### Electron affinity and minimum direct gap for a set of films that contain sodium

Each row gives electron affinity and minimum direct gap for one of 9 films that contain sodium. The values come from r2SCAN calculations in the unnamed code.

| crystal | crystal structure | film | electron affinity (eV) | minimum direct gap (eV) |
|---|---|---|---|---|
| KNa2SbS4(001) | I-42m | 3.9 Å | 3.606 | 2.932 |
| Na5LiC6(010) | Imm2 | 6.1 Å | 0.944 | 3.939 |
| Na2LiRh3O6(010) | C2/m | 14.1 Å | 3.433 | 0.230 |
| NaAgCl2(001) | – | 11 Å, Na at the surface | 2.651 | 3.730 |
| KNaSe(110) | half-Heusler | 12.9 Å | 1.783 | 2.403 |
| K2Na3Cl5(100) | I4/mmm | 8.4 Å | 1.223 | 5.073 |
| NaBiS2(11-20) | R-3m | 6.1 Å | 3.963 | 0.647 |
| NaSnP(11-20) | P6_3mc | 3.9 Å | 2.975 | 0.995 |
| Na3BiO4(100) | I-42m | 10.5 Å | 4.808 | 1.312 |

The largest minimum direct gap is found for K2Na3Cl5(100), with 5.073 eV. The smallest is found for Na2LiRh3O6(010), with 0.230 eV. The electron affinity and the minimum direct gap tend to move in opposite directions in this table. Na3BiO4(100) and Na2LiRh3O6(010) go against this tendency. Na3BiO4(100) has the larger electron affinity of the two (4.808 eV against 3.433 eV). Yet its minimum direct gap is larger: 1.312 eV against 0.230 eV. Of the crystals listed, 3 contain potassium. Their mean minimum direct gap is 3.469 eV, against 1.809 eV for the others.